# Volume per atom and shear modulus of crystals with the rock-salt structure

The table below lists the volume per atom and shear modulus of 11 crystals with the rock-salt structure. I calculate all values with MACE-MPA-0 in MACE 0.3.16.

| crystal | volume per atom (Å³) | shear modulus (GPa) |
|---|---|---|
| LaBi | 37.183 | 31 |
| CsH | 31.956 | 9 |
| NdSe | 26.707 | 27 |
| KH | 22.588 | 12 |
| BaO | 21.844 | 34 |
| MgSe | 20.800 | 42 |
| ZrS | 17.948 | 40 |
| PtSi | 16.037 | 30 |
| CeO | 15.488 | 69 |
| TiB | 11.379 | 100 |
| MgO | 9.640 | 114 |

Crystals with a larger volume per atom mostly have a lower shear modulus, though not without exception. LaBi and KH go against this: LaBi has the larger volume per atom (37.183 Å³ against 22.588 Å³), yet its shear modulus is higher, 31 GPa against 12 GPa. I find the same kind of exception when I compare BaO with PtSi. With 21.844 Å³ against 16.037 Å³, BaO has the larger volume per atom, and still its shear modulus is higher: 34 GPa, where PtSi gives 30 GPa. Of the crystals in the table, 3 contain oxygen. Their mean volume per atom is 15.657 Å³, against 23.075 Å³ for the others.